## Calculated longitudinal speed of sound, shear modulus, Debye temperature and bulk modulus of crystals that contain oxygen

The 15 crystals that contain oxygen in the table are listed with their longitudinal speed of sound, shear modulus, Debye temperature and bulk modulus. These were obtained from calculations with SevenNet-0 in SevenNet.

```
crystal	longitudinal speed of sound (km/s)	shear modulus (GPa)	elastic Debye temperature (K)	bulk modulus (GPa)
ZnCdGeSnO6 (R3)	4.806	38	359	89.0
AlInCu2O4 (R-3m)	5.759	37	375	138.6
LaTiAl2O6 (P-3m1)	7.037	61	524	158.4
Ge2N2O (Cmc2_1)	5.681	53	470	71.3
In2Ag3BiO6 (C2/m)	4.073	20	220	93.4
MnSiO3 (R-3)	7.834	68	612	179.5
Sr3Hf2TaO9 (P-3m1)	5.843	73	430	159.0
GaBiO3 (P6_3/mmc)	5.043	42	324	143.0
MgZnIn4O8 (F-43m)	5.684	48	399	130.8
Ca3InO (Pm-3m)	5.040	30	336	51.5
Sr2HfTiO6 (Fm-3m)	6.851	94	543	168.6
MnIn4FeO8 (F-43m)	5.461	41	362	127.7
CaHf2PbO6 (Amm2)	4.993	63	379	124.3
TaBi2SbO8 (Cm)	4.172	48	329	80.4
KNaSb2O6 (R3)	4.125	27	328	38.3
```

- Crystals with a higher Debye temperature mostly have a higher longitudinal speed of sound as well.
- An exception: ZnCdGeSnO6, with a higher Debye temperature than GaBiO3 (359 K against 324 K), has a longitudinal speed of sound of 4.806 km/s, which is lower than the 5.043 km/s of GaBiO3.
- The longitudinal speed of sound ranges from 4.073 km/s for In2Ag3BiO6 to 7.834 km/s for MnSiO3.
- Mean longitudinal speed of sound: 4.429 km/s for the 3 crystals that contain bismuth, 5.760 km/s for the rest.